## Point defects in crystals that contain antimony and their calculated substitution energy, distance to the site's neighbours and change in volume per atom

The table lists the substitution energy, distance to the site's neighbours and change in volume per atom of 11 point defects in crystals that contain antimony, as calculated with SevenNet-0 in SevenNet 0.13.0.

```
crystal      crystal structure                      defect  substitution energy (eV)  mean distance to neighbours (Å)  change in volume (%)
AlIn3B2Sb6                C222  Ge-doped, cell of 24 atoms                     0.136                             2.15                 -1.59
Na2BiSbO4                   C2   N-doped, cell of 32 atoms                     3.858                             2.29                 -1.09
Al4InSb5                   R3m   S-doped, cell of 30 atoms                    -0.745                             2.41                 -2.77
AlInSbP                  P-4m2  Si-doped, cell of 32 atoms                     1.357                             2.48                  0.93
Al5GaSb2As4                 Cm  Si-doped, cell of 24 atoms                     1.125                             2.49                 -0.26
Al3In5Sb6P2                 Pm  Si-doped, cell of 32 atoms                     1.098                             2.53                  0.73
AlIn2SbAs2                P3m1  Si-doped, cell of 24 atoms                     1.137                             2.60                  0.01
Nb2MnCoSb2                 R3m  Ni-doped, cell of 24 atoms                     0.105                             2.64                  0.26
Al4SbAs3                  Pmm2  Te-doped, cell of 32 atoms                    -0.258                             2.71                 -0.07
AlIn2Sb2As                P3m1  Sn-doped, cell of 24 atoms                     0.337                             2.89                  2.71
Mo3Sb7                   Im-3m  Pb-doped, cell of 40 atoms                     0.664                             3.09                  0.84
```

As a general tendency, the change in volume per atom is larger where the distance to the site's neighbours is larger. The tendency does not hold for every pair. For Te-doped Al4SbAs3, the distance to the site's neighbours is larger than for Si-doped AlInSbP (2.71 Å and 2.48 Å), but the change in volume per atom is smaller (-0.07 % and 0.93 %). Of all crystals listed, Pb-doped Mo3Sb7 has the largest distance to the site's neighbours (3.09 Å), while Ge-doped AlIn3B2Sb6 has the smallest (2.15 Å). The defect energies are for neutral defects, with atoms exchanged with the pure elements.